## Bulk modulus, elastic constant C44 and lattice parameter a in crystals of space group P3m1 that contain carbon

This table holds bulk modulus, elastic constant C44 and lattice parameter a of 9 crystals of space group P3m1 that contain carbon. Each value is a PET-OMat-S result from UPET. Not all of these crystals need be possible to make, and such calculations do not settle it. Some exist only on paper.

| crystal | bulk modulus (GPa) | C44 (GPa) | a (Å) |
|---|---|---|---|
| NbMoCN | 304.1 | 189.7 | 2.95 |
| TiTa4NbC6 | 298.4 | 205.7 | 3.16 |
| Si3Ge2PbC2 | 87.3 | 48.9 | 3.68 |
| ZrNb5CN5 | 297.1 | 137.4 | 3.04 |
| HfMoC | 197.8 | 66.9 | 3.13 |
| TaGeC2 | 176.6 | 48.4 | 3.31 |
| HfSi3C4 | 178.5 | 13.4 | 3.21 |
| Zr2NbCN2 | 244.2 | 164.7 | 3.25 |
| Ti3Ta5C4 | 200.3 | 15.1 | 3.08 |

- TiTa4NbC6 has the highest elastic constant C44 in the table, 205.7 GPa. HfSi3C4 has the lowest, 13.4 GPa.
- Elastic constant C44 and bulk modulus tend to rise together. A higher elastic constant C44 usually comes with a higher bulk modulus.
- The tendency does not always hold. For Si3Ge2PbC2, the elastic constant C44 is higher than for HfSi3C4 (48.9 GPa against 13.4 GPa), and still its bulk modulus is lower (87.3 GPa against 178.5 GPa).
- Mean elastic constant C44: 174.4 GPa for the 4 crystals that contain niobium, 38.5 GPa for the others.
- Si3Ge2PbC2 and TaGeC2 have nearly the same elastic constant C44, 48.9 GPa and 48.4 GPa. Their bulk modulus differs clearly: 87.3 GPa against 176.6 GPa.